The band gaps of crystals of two elements compared

The band gaps of 15 crystals of two elements were calculated with HSEsol in VASP, and the results are collected in the following table. We start from structures that had already been relaxed with rVV10. Note that the column for the mean atomic mass comes from the formula alone and not from the calculations.

```
crystal           mean atomic mass (u)  band gap (eV)
SnS (Pnma)                       75.38            1.4
MnI2 (C2/m)                     102.91            3.3
SnO (Pmn2_1)                     67.35            2.1
GeS (Pnma)                       52.34            1.9
ZnCl2 (R-3m)                     45.43            5.3
MgCl2 (R-3m)                     31.74            6.6
CoCl2 (C2/m)                     43.28            3.8
GeO (P4/nmm)                     44.31            1.9
MnCl2 (R-3m)                     41.95            4.9
WTe2 (CdI2 type)                146.35            0.0
PbS (rock salt)                 119.63            1.0
SnO (P4/nmm)                     67.35            0.8
Sn2S3 (Pnma)                     66.72            1.1
WTe2 (P6_3/mmc)                 146.35            1.2
CdCl2 (R-3m)                     61.10            4.5
```

The mean atomic mass and the band gap tend to move in opposite directions: where the mean atomic mass is higher, the band gap is usually smaller. MnI2 and Sn2S3 go against this tendency. MnI2 has the higher mean atomic mass (102.91 u against 66.72 u), yet its band gap is larger: 3.3 eV against 1.1 eV. The 5 crystals that contain chlorine have a mean band gap of 5.0 eV, while the others average 1.5 eV. The band gap ranges from 0.0 eV for WTe2 (CdI2 type) up to 6.6 eV for MgCl2.